# Calculated Poisson's ratio, elastic constant C11 and volume per atom for crystals that contain yttrium

We calculated the Poisson's ratio, elastic constant C11 and volume per atom of 8 crystals that contain yttrium with PET-OMAD-S, using UPET. The results are collected in the table.

```
crystal,structure,Poisson's ratio,C11 (GPa),volume per atom (Å³)
LuYCo6B4,P6/mmm,0.273,366.22,10.38
YSc6N7,R-3m,0.183,402.78,11.58
YSc2GaN4,I4/mmm,0.237,328.20,11.66
YSc4In2N7,R3m,0.245,363.19,11.98
YC2,I4/mmm,0.308,187.59,13.46
YF3,ReO3 type,0.329,201.91,20.35
LiYTe2,R-3m,0.202,66.85,27.51
YTe,WC type,0.233,99.40,28.29
```

YTe came out with the largest volume per atom, 28.29 Å³, while LuYCo6B4 had the smallest volume per atom, 10.38 Å³. As a tendency, a larger volume per atom went with a lower elastic constant C11 in this table. The trend did not hold for YSc6N7 and LuYCo6B4: YSc6N7 had the larger volume per atom (11.58 Å³, against 10.38 Å³ for LuYCo6B4), but its elastic constant C11, 402.78 GPa, was higher than that of LuYCo6B4, 366.22 GPa. For the 3 crystals that contain scandium, the mean volume per atom came to 11.74 Å³, compared with 20.00 Å³ for the others.